## Crystals that contain carbon and their elastic constant C33 and bulk modulus

This table covers 10 crystals that contain carbon. It gives their elastic constant C33 and bulk modulus, calculated with PET-OMat-S. The program was UPET.

| crystal | structure | C33 (GPa) | bulk modulus (GPa) |
|---|---|---|---|
| TiAlMoC | P-3m1 | 324.45 | 157.4 |
| Ti2Si3C5 | R3m | 349.35 | 180.0 |
| Si2GeC3 | I-4m2 | 346.42 | 191.9 |
| Ti3Ta3Si2C4 | P3m1 | 368.91 | 210.5 |
| VMoC | I-4m2 | 252.23 | 214.4 |
| TaNbC | P-3m1 | 419.46 | 220.3 |
| ZrTaC2 | P-3m1 | 466.97 | 258.9 |
| Ti4MoCN4 | R3m | 440.67 | 272.7 |
| SiC4 | R-3m | 771.29 | 279.4 |
| HfW4C5 | R-3m | 485.53 | 312.5 |

The bulk modulus is highest for HfW4C5, 312.5 GPa, and lowest for TiAlMoC, 157.4 GPa. There is a positive tendency. Where the elastic constant C33 is higher, the bulk modulus is mostly higher too. Not every pair fits. For Ti2Si3C5 the elastic constant C33 is 349.35 GPa and the bulk modulus is 180.0 GPa. For VMoC they are 252.23 GPa and 214.4 GPa. The bulk modulus of Ti2Si3C5 is lower, although its elastic constant C33 is higher.